The table below lists volume per atom, formation energy, effective hole mass and effective electron mass for 11 crystals that contain antimony, all calculated with vdW-DF-C09 in SIESTA.

```
crystal            volume per atom (Å³)  formation energy (eV/atom)  hole mass (mₑ)  electron mass (mₑ)
Li2SbPO6 (R-3)                    9.065                      −1.866             2.5               0.646
Li2VSbO6 (R-3)                    9.934                      −2.089             2.0               1.022
Li2TaSbO6 (R-3)                  10.668                      −2.334             2.1               0.618
InSi2SbO8 (I-4m2)                11.071                      −2.015             2.7               0.257
Na2NbSbO6 (R-3)                  11.934                      −2.249             3.3               0.476
TaSbO5 (Pm)                      14.082                      −2.012             1.9               0.479
BaSbO3 (R-3)                     15.439                      −2.333             0.6               0.260
LiSbSeO (R3m)                    17.295                      −1.037             0.6               0.367
ScGe2SbS5 (P3m1)                 21.123                      −0.932             0.6               0.718
Al4SbAs3 (Amm2)                  24.809                      −0.376             0.2               0.145
ScGe2SbTe5 (P3m1)                29.043                      −0.438             0.1               0.229
```

In most cases a larger volume per atom goes along with a higher formation energy. BaSbO3 goes against this: its volume per atom is larger than that of Li2SbPO6 (15.439 Å³ against 9.065 Å³), yet its formation energy is lower (−2.333 eV/atom against −1.866 eV/atom). Averaged over the 8 crystals that contain oxygen, the formation energy is −1.992 eV/atom. The others average −0.582 eV/atom. For formation energy, the range runs from −2.334 eV/atom for Li2TaSbO6 up to −0.376 eV/atom for Al4SbAs3.

Keep in mind that these calculations cannot show whether all of these crystals can be made. Some of them exist only on paper.